The table below lists formation energy and band gap for 9 crystals that contain oxygen, calculated with PBE in GPAW 26.7.0. The mean atomic mass needs no calculation. It is fixed by the formula.

```
crystal	structure	formation energy (eV/atom)	mean atomic mass (u)	band gap (eV)
PtSO	Cmmm	-0.1502	81	0.00
Bi4TeSO4	P4/mmm	-0.8984	106	0.00
SnO2	C2	-1.2834	50	2.19
CsLaIrO4	I4mm	-1.6167	75	0.00
MgHfCu2O4	P-6m2	-1.6606	49	0.00
TiSi3O8	C222	-2.5694	22	3.03
K2TaNbO6	Fm-3m	-2.5871	45	1.79
LuVO4	P2_1	-2.7010	48	1.78
CaZrAl2O6	P4/mmm	-2.8657	28	1.77
```

The table shows a tendency for band gap to be smaller where mean atomic mass is higher. SnO2 and CaZrAl2O6 run against this tendency. SnO2 has the higher mean atomic mass, 50 u against 28 u, yet its band gap is larger: 2.19 eV against 1.77 eV.

Some of these crystals exist only on paper. Calculations of this kind cannot show whether all of them can be made.